The table lists surface energy and mean nearest-neighbour distance for 9 films with (010) faces. I calculated every value with PET-OMat-S, running UPET 0.3.1.

```
crystal          crystal structure    film  surface energy (J/m²)  mean nearest-neighbour distance (Å)
CrMo(010)                     Cmmm  10.7 Å                   2.71                                 2.54
Zr2ZnAl2Ni(010)               C2/m   5.7 Å                   1.69                                 2.58
Hf2TaNbC4(010)                C2/m   6.4 Å                   3.12                                 2.12
Al2Ni(010)                  P2_1/m   7.0 Å                   1.12                                 2.38
Ni2Ge(010)                    Pnma   5.7 Å                   1.56                                 2.39
TiNb2N3(010)                  Cmcm  22.9 Å                   1.78                                 2.17
TaVO4(010)                    Cmmm  13.5 Å                   0.52                                 1.99
AlGa2N3(010)                  Immm   6.2 Å                   0.92                                 2.07
Ba2Bi3(010)                   Immm  11.7 Å                   0.34                                 3.32
```

Between the mean nearest-neighbour distance and the surface energy there is no clear connection in these results.